## Calculated refractive index and minimum direct gap for crystals that contain magnesium

This log entry collects the refractive index and minimum direct gap of 7 crystals that contain magnesium, calculated at the PBEsol level in the unnamed plane-wave code.

```
crystal             long-wavelength refractive index  minimum direct gap (eV)
MgZnO2 (R3m)                                    1.99                     1.41
MgTe (zinc blende)                              2.37                     2.35
MgZnS2 (R3m)                                    2.25                     2.35
MgC2 (rutile)                                   2.07                     2.75
MgO (rock salt)                                 1.80                     4.62
CaMgC2O6 (R-3)                                  1.68                     5.49
MgF2 (rutile)                                   1.43                     6.89
```

Crystals with a higher refractive index tend to have a smaller minimum direct gap, though not in every case. Not every pair follows the tendency. The refractive index of MgTe is higher than that of MgZnO2 (2.37 versus 1.99), while its minimum direct gap of 2.35 eV is larger than the 1.41 eV of MgZnO2. At the top of the range sits MgTe, with a refractive index of 2.37. MgF2 is at the bottom with 1.43.